**Change in volume per atom, substitution energy and distance to the site's neighbours of mercury-doped crystals that contain sulfur**

We calculated the change in volume per atom, substitution energy and distance to the site's neighbours of 6 mercury-doped crystals that contain sulfur with PBEsol, using Quantum ESPRESSO 7.5, and the results are collected in the following table.

| crystal | crystal structure | defect | change in volume (%) | substitution energy (eV) | mean distance to neighbours (Å) |
|---|---|---|---|---|---|
| ScAl2InS6 | R3 | Hg-doped, cell of 40 atoms | 1.75 | 3.68 | 2.8484 |
| AlInS3 | R32 | Hg-doped, cell of 30 atoms | 2.15 | 3.47 | 2.8624 |
| In2S3 | R-3c | Hg-doped, cell of 30 atoms | 0.30 | 2.34 | 2.6842 |
| BPS4 | I-4 | Hg-doped, cell of 30 atoms | 5.45 | 2.25 | 2.4633 |
| Cu2ZnSnS4 | I-42m | Hg-doped, cell of 32 atoms | 1.82 | 1.32 | 2.5245 |
| Zn2Cd2SeS3 | P3m1 | Hg-doped, cell of 32 atoms | 1.68 | 1.14 | 2.5492 |

Among the crystals considered, Hg-doped AlInS3 has the largest distance to the site's neighbours (2.8624 Å) and Hg-doped BPS4 the smallest (2.4633 Å). Crystals with a larger distance to the site's neighbours tend to have a higher substitution energy as well. One departure from the trend involves Hg-doped Zn2Cd2SeS3 and Hg-doped BPS4: Hg-doped Zn2Cd2SeS3 has the larger distance to the site's neighbours of the two (2.5492 Å versus 2.4633 Å) but the lower substitution energy (1.14 eV versus 2.25 eV). The mean distance to the site's neighbours is 2.7983 Å for the 3 crystals that contain indium and 2.5123 Å for the rest of the set.

All defects are neutral, and their energies refer to the exchange of atoms with the pure elements.